Below are 9 crystals that contain zinc. For each, the table gives volume per atom, Young's modulus and density, calculated with PBEsol in the unnamed code.

```
crystal       structure  volume per atom (Å³)  Young's modulus (GPa)  density (g/cm³)
MgZn3F8            Immm                 11.45                  104.2            4.499
Mg2ZnCdO4          P3m1                 12.85                   94.1            4.690
Zn3AgPt4         I4/mmm                 14.46                  185.7           15.565
ZnBeS2           Pmc2_1                 16.55                  118.0            3.473
ZnCu2SnSe2S2       Fmm2                 20.96                   73.9            5.281
Mg2ZnCd2S5         Imm2                 22.66                   54.0            3.658
Zn2GeSnAs4          I-4                 23.67                   89.6            5.453
Zn2TeSe              Cm                 25.02                   68.1            5.597
ZnHgSe2              Cm                 25.43                   51.8            6.921
```

Volume per atom and Young's modulus tend to move in opposite directions. Where the volume per atom is larger, the Young's modulus is mostly lower. Not every crystal fits. Zn3AgPt4 has a larger volume per atom than MgZn3F8 (14.46 Å³ against 11.45 Å³), but a higher Young's modulus (185.7 GPa against 104.2 GPa). ZnBeS2 and Mg2ZnCdO4 also break the pattern. ZnBeS2 has the larger volume per atom, 16.55 Å³ against 12.85 Å³. Yet its Young's modulus is higher: 118.0 GPa against 94.1 GPa. Compare the two ends. Zn3AgPt4 shows the highest Young's modulus, 185.7 GPa. ZnHgSe2 shows the lowest Young's modulus, 51.8 GPa. The 3 crystals that contain selenium have a mean Young's modulus of 64.6 GPa. The others average 107.6 GPa.